This table collects calculated maximum shift of a host atom, outward shift of the neighbours and defect formation energy for 7 point defects in crystals that contain niobium. The method throughout is PBEsol, and the program is VASP 6.6.1.

```
crystal   crystal structure                                      defect  max. shift of a host atom (Å)  mean outward shift of neighbours (Å)  defect formation energy (eV)
Nb4GaSe8              F-43m  Se vacancy (4-fold site), cell of 25 atoms                           0.68                                -0.099                           2.8
TaNbO5                 Amm2   O vacancy (site 5 of 5), cell of 27 atoms                           0.38                                 0.308                           6.0
LiNb2O4                Pnnm   O vacancy (4-fold site), cell of 27 atoms                           0.28                                 0.073                           5.3
NbSi2C3                P3m1         Si-on-Nb antisite, cell of 24 atoms                           0.20                                -0.154                          -0.5
Ta3NbO10                 Pm  O vacancy (site 8 of 10), cell of 27 atoms                           0.16                                -0.017                           5.9
NbCu3S4               P-43m         Nb-on-Cu antisite, cell of 32 atoms                           0.09                                 0.073                           1.3
NbCo4W                F-43m          W-on-Nb antisite, cell of 24 atoms                           0.08                                -0.025                           0.4
```

As a rule, crystals with a larger outward shift of the neighbours also have a higher defect formation energy, though the tendency is not strict. Compare the Nb-on-Cu antisite in NbCu3S4 with the O vacancy in Ta3NbO10: the outward shift of the neighbours of the Nb-on-Cu antisite in NbCu3S4 is larger (0.073 Å against -0.017 Å), while its defect formation energy is lower (1.3 eV against 5.9 eV). This runs against the tendency.

Defect energies in this table are for neutral defects, with atoms exchanged with the pure elements.